Calculated layer spacing, mean nearest-neighbour distance and energy above the bulk for sheets that contain selenium

The table below gives the layer spacing, mean nearest-neighbour distance and energy above the bulk of 10 sheets that contain selenium, calculated with PBE+D3(BJ) in Quantum ESPRESSO.

| crystal | form | layer spacing (Å) | mean nearest-neighbour distance (Å) | energy above the bulk (J/m²) |
|---|---|---|---|---|
| CuSe | 2 layers | 5.362 | 2.426 | 0.82 |
| SiSeS | 3 layers | 5.887 | 2.372 | 0.40 |
| GeSe2 | 4 layers | 5.947 | 2.572 | 0.40 |
| SnSe2 | 3 layers | 6.020 | 2.729 | 0.38 |
| Sn4Te3SeS4 | 2 layers | 6.165 | 2.711 | 0.41 |
| GaSe | 2 layers | 7.941 | 2.461 | 0.32 |
| Al2TeSe | 4 layers | 8.299 | 2.548 | 0.32 |
| Sn2Pb2Se3S3 | 2 layers | 9.023 | 2.667 | 0.42 |
| InBiSe3 | 2 layers | 9.389 | 2.772 | 0.38 |
| Bi2TeSeS | 3 layers | 9.587 | 2.942 | 0.49 |

As a rule, the mean nearest-neighbour distance is larger where the layer spacing is larger, though the trend is not strict. For Al2TeSe and SnSe2, the relation is reversed. The layer spacing of Al2TeSe is larger (8.299 Å against 6.020 Å), but its mean nearest-neighbour distance is smaller (2.548 Å against 2.729 Å).

A further case is GaSe compared with GeSe2. Although GaSe has the larger layer spacing (7.941 Å versus 5.947 Å), its mean nearest-neighbour distance is smaller, at 2.461 Å versus 2.572 Å. At 9.587 Å, the layer spacing of Bi2TeSeS is the largest in the set. At the other end is CuSe, with 5.362 Å.